# Ionisation energy, electron affinity and minimum direct gap for a set of films that contain selenium

The table below lists the ionisation energy, electron affinity and minimum direct gap of 7 films that contain selenium, calculated with PBE+D3(BJ) in GPAW. The structures used here come from an earlier relaxation with r2SCAN, not with the method used for these values.

| crystal | crystal structure | film | ionisation energy (eV) | electron affinity (eV) | minimum direct gap (eV) |
|---|---|---|---|---|---|
| TlCuSe2(110) | I-42d | 4.1 Å | 4.9 | 4.56 | 0.291 |
| CdSe(10-10) | wurtzite | 15.2 Å | 5.7 | 4.62 | 1.093 |
| Zn2CdSeS2(11-20) | P3m1 | 7.9 Å | 5.9 | 3.96 | 1.908 |
| MgCdSe2(11-20) | R3m | 6.5 Å | 5.8 | 3.78 | 2.055 |
| Na4SeS(101) | P4/mmm | 11.5 Å | 4.0 | 1.74 | 2.257 |
| MgSe(110) | zinc blende | 6.3 Å | 5.9 | 3.32 | 2.790 |
| BeSe(110) | zinc blende | 14.6 Å | 5.9 | 1.65 | 4.213 |

There is a general tendency for the minimum direct gap to fall as the electron affinity rises, though not in every case. Compare CdSe(10-10) and TlCuSe2(110): the electron affinity is larger for CdSe(10-10) (4.62 eV, against 4.56 eV), but the minimum direct gap is larger (1.093 eV, against 0.291 eV).

On average, the electron affinity is 4.12 eV for the 3 crystals that contain cadmium and 2.82 eV for the remaining ones. CdSe(10-10) has the largest electron affinity in the table, 4.62 eV, and BeSe(110) the smallest, 1.65 eV.